**On the formation energy and lattice parameter a of crystals of space group P-62m that contain arsenic**

For 11 crystals of space group P-62m that contain arsenic we list here the formation energy and lattice parameter a, which were obtained from calculations with PBE, carried out in GPAW. The mean atomic mass in the table is not a result of the calculations but follows directly from the chemical formula.

| crystal | mean atomic mass (u) | formation energy (eV/atom) | a (Å) |
|---|---|---|---|
| Hf3As2S3 | 97.69 | -1.10 | 7.19 |
| CaAgAs | 74.29 | -0.78 | 7.26 |
| TaAs | 127.94 | 0.07 | 6.52 |
| MnFeAs | 61.90 | -0.18 | 6.39 |
| MnRuAs | 76.98 | -0.17 | 6.53 |
| Fe2As | 62.20 | -0.04 | 6.08 |
| Ca3Ag3As2P | 69.41 | -0.78 | 7.20 |
| NaScAg2As2 | 72.26 | -0.54 | 6.98 |
| CaInAs | 76.61 | -0.57 | 7.94 |
| CaLiAs | 40.65 | -1.06 | 7.18 |
| Ba2NaLiAs2 | 75.74 | -0.90 | 8.04 |

Of the crystals listed, Ba2NaLiAs2 has the largest lattice parameter a, 8.04 Å, and Fe2As the smallest, at 6.08 Å. The lattice parameter a and the formation energy tend to run in opposite directions: where the lattice parameter a is larger, the formation energy is mostly lower.

A departure from this tendency is seen for CaInAs and CaLiAs. Of the two, CaInAs has the larger lattice parameter a, 7.94 Å compared with 7.18 Å, whereas its formation energy, -0.57 eV/atom, is higher than the -1.06 eV/atom of CaLiAs. Grouping the crystals shows a mean lattice parameter a of 7.39 Å for the 4 that contain calcium, set against 6.82 Å for all the others.